# On the Poisson's ratio and transverse speed of sound of crystals that contain magnesium

Below are Poisson's ratio and transverse speed of sound of 9 crystals that contain magnesium, all computed with PET-OMAD-S using UPET.

```json
[
  {"crystal": "MgGeN2", "structure": "P3m1", "Poisson's ratio": 0.294, "transverse speed of sound (km/s)": 3.88},
  {"crystal": "Mg2TeSe", "structure": "I-42d", "Poisson's ratio": 0.374, "transverse speed of sound (km/s)": 1.70},
  {"crystal": "MgGeP2", "structure": "I-42d", "Poisson's ratio": 0.306, "transverse speed of sound (km/s)": 3.16},
  {"crystal": "Mg2TeSe", "structure": "P-4m2", "Poisson's ratio": 0.370, "transverse speed of sound (km/s)": 1.75},
  {"crystal": "Mg2Ag2BiSb", "structure": "P-4m2", "Poisson's ratio": 0.385, "transverse speed of sound (km/s)": 1.44},
  {"crystal": "MgZn8CdSe10", "structure": "Pm", "Poisson's ratio": 0.319, "transverse speed of sound (km/s)": 2.17},
  {"crystal": "Mg3ZnTeSe3", "structure": "Imma", "Poisson's ratio": 0.255, "transverse speed of sound (km/s)": 2.64},
  {"crystal": "MgHg2S3", "structure": "Pmn2_1", "Poisson's ratio": 0.376, "transverse speed of sound (km/s)": 1.61},
  {"crystal": "MgHfBi2", "structure": "R-3m", "Poisson's ratio": 0.331, "transverse speed of sound (km/s)": 1.49}
]
```

The Poisson's ratio spans from 0.255 for Mg3ZnTeSe3 to 0.385 for Mg2Ag2BiSb. Crystals whose transverse speed of sound is higher tend to have a lower Poisson's ratio. One case against the tendency is Mg2TeSe (I-42d) versus MgHfBi2: transverse speed of sound 1.70 km/s against 1.49 km/s, but Poisson's ratio 0.374 against 0.331, so the Poisson's ratio of Mg2TeSe (I-42d) is higher.